We calculated the density and mean nearest-neighbour distance of 13 crystals of space group I4/mmm with PBE. The runs were done in SIESTA. The table shows the results. The mean atomic mass comes from the formula, not from the calculations.

| crystal | density (g/cm³) | mean atomic mass (u) | mean nearest-neighbour distance (Å) |
|---|---|---|---|
| Sb2TeS2 | 5.50 | 87 | 2.89 |
| TlCu2Te2 | 7.73 | 117 | 2.84 |
| BaZn2As2 | 5.92 | 84 | 2.78 |
| LaNi2Sn2 | 7.68 | 99 | 2.73 |
| CaCu2Si2 | 4.49 | 45 | 2.54 |
| AlCo2Ni | 7.36 | 51 | 2.51 |
| Ca2PdCl2O2 | 3.89 | 41 | 2.43 |
| Zr3Ti2N5 | 6.44 | 44 | 2.20 |
| ZrTi3N4 | 5.81 | 36 | 2.16 |
| Na2HgO2 | 5.81 | 56 | 2.16 |
| La2CuO4 | 7.01 | 58 | 2.15 |
| V2O5 | 2.77 | 26 | 1.79 |
| MgC2 | 2.15 | 16 | 1.59 |

The mean nearest-neighbour distance ranges from 1.59 Å for MgC2 to 2.89 Å for Sb2TeS2. The mean atomic mass and the mean nearest-neighbour distance tend to rise together. A higher mean atomic mass mostly goes with a larger mean nearest-neighbour distance. One exception is La2CuO4. It has a higher mean atomic mass than Ca2PdCl2O2 (58 u against 41 u), but a smaller mean nearest-neighbour distance (2.15 Å against 2.43 Å). The trend likewise fails for Na2HgO2 and CaCu2Si2. With 56 u, Na2HgO2 has a higher mean atomic mass than CaCu2Si2 at 45 u. But Na2HgO2 has a smaller mean nearest-neighbour distance: 2.16 Å against 2.54 Å.